## Mean nearest-neighbour distance, density and formation energy for a set of crystals that contain aluminium

The table lists the mean nearest-neighbour distance, density and formation energy of 15 crystals that contain aluminium, calculated with SevenNet-0 in SevenNet. Values of the mean atomic mass follow from the composition and were not obtained from the calculations.

```
crystal      structure  mean atomic mass (u)  mean nearest-neighbour distance (Å)  density (g/cm³)  formation energy (eV/atom)
ZnAlCd            P4mm                    68                               2.7645              5.9                       0.068
Al2Ga3Sb4As       Imm2                    83                               2.6376              4.8                      −0.204
AlGa5Sb5As          Cm                    88                               2.6281              5.1                      −0.174
Al4Ni3Ag          R-3m                    49                               2.5859              5.9                      −0.292
AlIn2P3             Cm                    58                               2.4751              4.0                      −0.344
Al6CoCu4Ru        P2/m                    48                               2.4674              5.8                      −0.289
Hf3AlC           Pm-3m                   115                               2.4295             10.6                      −0.653
Al2InBSb3P        Amm2                    72                               2.3460              4.7                       0.006
AlIn5As3N3          Cm                    72                               2.2341              5.8                      −0.058
LiTi2AlO6       P4/mmm                    23                               2.0547              3.4                      −2.285
BaAlGaO3F2       P-62c                    40                               1.9620              4.8                      −2.891
YAl3O6              R3                    27                               1.9199              4.5                      −3.103
Al2O3              R3m                    20                               1.8807              3.6                      −2.948
ScAl2GaSiO8         Cm                    25                               1.8337              3.9                      −2.720
TaAlSiGeO8       I-4m2                    36                               1.7427              5.8                      −2.445
```

Crystals with a higher formation energy mostly also have a larger mean nearest-neighbour distance. This does not hold for Al2InBSb3P and Al4Ni3Ag: Al2InBSb3P has the higher formation energy of the two, 0.006 eV/atom compared with −0.292 eV/atom, while its mean nearest-neighbour distance of 2.3460 Å is smaller than the 2.5859 Å of Al4Ni3Ag.

The calculations say nothing about whether all of these crystals can be made, and some of them exist only on paper.